**Density of states near the Fermi level and degree of spin polarisation near the Fermi level of crystals of space group P4/mmm**

This table holds the density of states near the Fermi level and degree of spin polarisation near the Fermi level that I calculated for 11 crystals of space group P4/mmm. The calculations were done with TPSS in VASP 6.6.1. The geometries had been relaxed with PBEsol before I ran these calculations. The mean atomic mass is not a result of the calculations. It follows directly from the formula.

<table>
<tr><th>crystal</th><th>DOS within 0.2 eV of the Fermi level (states/eV per atom)</th><th>degree of spin polarisation (%)</th><th>mean atomic mass (u)</th></tr>
<tr><td>MgCu3O4</td><td>0.53</td><td>19.76</td><td>34.87</td></tr>
<tr><td>Sr2TiCoO6</td><td>0.44</td><td>87.76</td><td>37.80</td></tr>
<tr><td>TiTaPb2O6</td><td>0.29</td><td>24.93</td><td>73.92</td></tr>
<tr><td>VPb2BiO6</td><td>0.07</td><td>30.52</td><td>77.03</td></tr>
<tr><td>NiAg</td><td>1.09</td><td>58.24</td><td>83.28</td></tr>
<tr><td>Fe6NiPt</td><td>0.90</td><td>62.10</td><td>73.61</td></tr>
<tr><td>La2AlFeO6</td><td>0.25</td><td>57.83</td><td>45.66</td></tr>
<tr><td>BaTi3O6</td><td>0.32</td><td>53.14</td><td>37.69</td></tr>
<tr><td>SrTi3O6</td><td>0.30</td><td>68.22</td><td>32.72</td></tr>
<tr><td>Ba2TiRuO6</td><td>0.32</td><td>20.62</td><td>51.96</td></tr>
<tr><td>FeNi</td><td>0.61</td><td>36.48</td><td>57.27</td></tr>
</table>

In this table, knowing the degree of spin polarisation near the Fermi level of a crystal tells me little about its density of states near the Fermi level. A pair with similar degree of spin polarisation near the Fermi level but distinct density of states near the Fermi level is NiAg (58.24 %, 1.09 states/eV per atom) and La2AlFeO6 (57.83 %, 0.25 states/eV per atom).